# Table of density of states near the Fermi level and outward shift of the neighbours for germanium vacancies

Using PBE as implemented in GPAW, the density of states near the Fermi level and outward shift of the neighbours of 12 germanium vacancies were calculated. The results are shown below.

```
crystal   crystal structure                                                                              defect  DOS within 0.4 eV of the Fermi level (states/eV per atom)  mean outward shift of neighbours (Å)
Ge7Pb                  P3m1                                          Ge vacancy (site 4 of 7), cell of 31 atoms                                                      0.242                                  -0.6
NaAlGe               P4/nmm                                                        Ge vacancy, cell of 23 atoms                                                      0.213                                  -0.1
W3Si4Ge2               Fmm2                                                        Ge vacancy, cell of 26 atoms                                                      0.344                                   0.0
Si2GeC                P-4m2                                                        Ge vacancy, cell of 31 atoms                                                      0.144                                  -0.3
Si2Ge3Sn               P3m1                                         Ge vacancy (next to 4 Si), cell of 23 atoms                                                      0.233                                  -0.6
Si2Ge5Sn               P3m1                                          Ge vacancy (site 2 of 5), cell of 31 atoms                                                      0.072                                   0.5
MoGe2                  Pnma                                          Ge vacancy (8-fold site), cell of 23 atoms                                                      0.445                                  -0.1
Si6Ge5C                P3m1                                          Ge vacancy (site 1 of 5), cell of 35 atoms                                                      0.217                                  -0.4
Ge                      R-3  Ge vacancy (site 1 of 2), +1% biaxial strain in the (0001) plane, cell of 31 atoms                                                      0.260                                   0.0
Ge2Sn                  P3m1                                         Ge vacancy (next to 4 Ge), cell of 23 atoms                                                      0.248                                  -0.6
GeSn                   R-3m                                                        Ge vacancy, cell of 27 atoms                                                      0.290                                  -0.5
SiGe2Sn                P3m1                                          Ge vacancy (site 2 of 4), cell of 31 atoms                                                      0.213                                  -0.3
```

No clear connection between the density of states near the Fermi level and the outward shift of the neighbours can be seen among these crystals.